The table lists the surface energy and mean nearest-neighbour distance of 13 films that contain tungsten, all calculated with MACE-MPA-0 in MACE.

| crystal | crystal structure | film | surface energy (J/m²) | mean nearest-neighbour distance (Å) |
|---|---|---|---|---|
| BaWO4(001) | I4_1/a | 12.9 Å | 0.4 | 1.982 |
| WMoN2(11-20) | P3m1 | 5.8 Å | 1.4 | 1.985 |
| Pt3W(100) | I4/mmm | 3.9 Å | 2.0 | 2.646 |
| WMoN(100) | I-4m2 | 6.3 Å | 2.0 | 2.094 |
| TiAl5AgW2(010) | Fmm2 | 13.5 Å | 2.0 | 2.620 |
| WSi2(001) | I4/mmm | 3.9 Å | 2.2 | 2.501 |
| CoWP(010) | Pnma | 3.8 Å | 2.2 | 2.314 |
| WSiGe(100) | I4mm | 11.4 Å | 2.2 | 2.588 |
| HfCoW(110) | Fmmm | 8.5 Å | 2.2 | 2.521 |
| W2MoSi6(001) | C2/m | 4.5 Å | 2.3 | 2.512 |
| Ta2Co9W(0001) | R-3m | 18.4 Å | 2.6 | 2.500 |
| NbWMo(100) | Fmm2 | 6.3 Å | 3.2 | 2.628 |
| WMoB2(100) | I-4m2 | 6.2 Å | 3.4 | 2.052 |

The surface energy ranges from 0.4 J/m² for BaWO4(001) to 3.4 J/m² for WMoB2(100). In this table, the mean nearest-neighbour distance and the surface energy show no clear relation.